Calculated maximum atomic spin moment, formation energy and mean nearest-neighbour distance of crystals of space group Pm that contain iridium

Calculations with PBEsol, performed in VASP 6.6.1, provide the maximum atomic spin moment, formation energy and mean nearest-neighbour distance of the 9 crystals of space group Pm that contain iridium gathered in the following table.

```
crystal       max. spin moment of an atom (μB)  formation energy (eV/atom)  mean nearest-neighbour distance (Å)
Co6Pd3Ir                                   1.9                      0.1101                               2.5030
NbVIr2O8                                   1.2                     −1.7384                               1.9432
CoIr5Si2Ge                                 0.9                     −0.2936                               2.3596
CoIrSi                                     0.5                     −0.5239                               2.3461
Al5CoCuPt2Ir                               0.4                     −0.7378                               2.5365
Co3IrSi3Ge                                 0.3                     −0.5511                               2.2998
Co3IrSi4                                   0.3                     −0.6523                               2.2828
Al5CoNi2CuIr                               0.2                     −0.6313                               2.4849
Al5CoCuIrRu2                               0.2                     −0.6621                               2.5136
```

In terms of mean nearest-neighbour distance, the table spans from NbVIr2O8, at 1.9432 Å, up to Al5CoCuPt2Ir, at 2.5365 Å. Knowing the maximum atomic spin moment of a crystal in this set says little about its mean nearest-neighbour distance.